We run PET-OMat-S+D3(BJ) calculations in UPET on 9 crystals of space group Pm that contain antimony and collect their lattice parameter b and Young's modulus in the table below.

```
crystal	b (Å)	Young's modulus (GPa)
Al3Ga2InSb6	4.3920	67.50
InSb3Te3Se3	4.1745	49.17
Bi4Sb4TeSe5S6	4.0487	43.53
BiSb3Te4Se2	4.2430	43.00
InBiSb6Te12	4.2992	40.14
GaSb3Te5Se	4.1425	36.17
Sb4S4I3Br	4.0195	30.97
Bi3SbS4Br4	4.0241	30.58
Sb3As5Se12	3.8353	27.47
```

If we compare any two crystals, the one with the higher Young's modulus most often has the larger lattice parameter b as well. InSb3Te3Se3 breaks this: its Young's modulus is 49.17 GPa against 40.14 GPa for InBiSb6Te12, so it has the higher Young's modulus, yet its lattice parameter b of 4.1745 Å is smaller than the 4.2992 Å of InBiSb6Te12. Group the 3 crystals that contain indium together, and their mean lattice parameter b comes to 4.2886 Å. The rest come to 4.0522 Å. Al3Ga2InSb6 has the largest lattice parameter b in the table, 4.3920 Å, and Sb3As5Se12 has the smallest, 3.8353 Å.